Here you find 8 point defects in crystals that contain nickel with their gap between filled and empty levels and maximum atomic spin moment, all calculated with LDA using CP2K 2026.2. Before these calculations, I relaxed the crystal structures with a different method, PBEsol.

```
crystal   crystal structure                                               defect  gap between filled and empty levels (eV)  max. spin moment of an atom (μB)
Ni3Pb2S2               R-3m                           Cr-doped, cell of 28 atoms                                     0.000                               0.0
Na2NiO2                Immm    14.3% Al, −0.5% biaxial strain in the (100) plane                                     0.000                               0.3
NiO                    R-3m                           Ge-doped, cell of 64 atoms                                     0.000                               1.2
MgNiO3                  R-3                  Mg-on-Ni antisite, cell of 40 atoms                                     0.000                               0.2
MnNiF4                 Cmmm  F vacancy (next to 1 Mn and 2 Ni), cell of 23 atoms                                     0.095                               4.9
Ni2SiO4              spinel                           Sn-doped, cell of 28 atoms                                     0.186                               1.5
NiSb2O4            P4_2/mbc                         Ni vacancy, cell of 27 atoms                                     0.269                               1.4
KNiF3      cubic perovskite                           Tl-doped, cell of 30 atoms                                     1.011                               1.5
```

The largest maximum atomic spin moment in the table belongs to the F vacancy in MnNiF4 (4.9 μB), the smallest to Cr-doped Ni3Pb2S2 (0.0 μB). As a rule, where the maximum atomic spin moment is larger, the gap between filled and empty levels is larger too. Compare the F vacancy in MnNiF4 with the Ni vacancy in NiSb2O4: with maximum atomic spin moment values of 4.9 μB and 1.4 μB, the maximum atomic spin moment of the F vacancy in MnNiF4 is larger. Its gap between filled and empty levels, however, is smaller, at 0.095 eV against 0.269 eV.